Listed: 12 crystals that contain iodine, with their volume per atom, density and band gap from r2SCAN calculations in VASP 6.6.1. Mean atomic mass: taken from the formula, not from the calculations.

```
crystal                    mean atomic mass (u)  volume per atom (Å³)  density (g/cm³)  band gap (eV)
HgI2 (fluorite)                          151.46                 37.73              6.7            0.0
AgI (rock salt)                          117.39                 28.72              6.8            1.1
NaSnI3 (cubic perovskite)                104.48                 47.70              3.6            0.4
NaCdI3 (cubic perovskite)                103.22                 41.46              4.1            0.2
KZnI3 (cubic perovskite)                  97.04                 37.02              4.4            0.0
CuI (rock salt)                           95.22                 23.30              6.8            0.0
Rb2ICl (R-3m)                             83.32                 42.79              3.2            4.3
V2I (P6/mmm)                              76.26                 17.56              7.2            0.0
NaI (I4/mmm)                              74.95                 33.90              3.7            4.4
Na2IBr (R-3m)                             63.20                 29.92              3.5            4.1
K2ICl (R-3m)                              60.14                 37.37              2.7            4.4
H3C5I2N (Fmm2)                            30.08                 17.28              2.9            3.4
```

Crystals with a larger band gap mostly have a lower density. Counterexample: NaI and H3C5I2N. Band gap: 4.4 eV and 3.4 eV. Density: 3.7 g/cm³ and 2.9 g/cm³. So NaI has the larger band gap and yet the higher density.